Values of minimum direct gap and formation energy in crystals that contain zirconium

Below you will find 7 crystals that contain zirconium, each with its minimum direct gap and formation energy as calculated in Quantum ESPRESSO 7.5 with PBEsol.

```
crystal,structure,minimum direct gap (eV),formation energy (eV/atom)
Zr2AuRhSn2,R3m,1.1,-0.779
CaLi2ZrS4,Pc,1.7,-1.649
Zr2SiGeO8,Pmm2,1.7,-2.547
Mg3Zr2O7,I4/mmm,1.3,-2.585
ZrZnO3,R3c,3.7,-2.622
SrZrAl2O6,R32,3.6,-3.108
SrSc2ZrO6,P2_1/c,3.0,-3.283
```

Of the crystals in the table, Zr2AuRhSn2 has the highest formation energy (−0.779 eV/atom) and SrSc2ZrO6 the lowest formation energy (−3.283 eV/atom). There is a tendency for a higher formation energy to go with a smaller minimum direct gap. It is a tendency, not a strict rule. An example that does not fit is ZrZnO3, whose formation energy of −2.622 eV/atom is higher than the −3.283 eV/atom of SrSc2ZrO6, while its minimum direct gap, at 3.7 eV, is larger than the 3.0 eV of SrSc2ZrO6. The formation energy is almost identical for Mg3Zr2O7 and ZrZnO3, at −2.585 eV/atom and −2.622 eV/atom. Their minimum direct gap is not: 1.3 eV for Mg3Zr2O7 and 3.7 eV for ZrZnO3.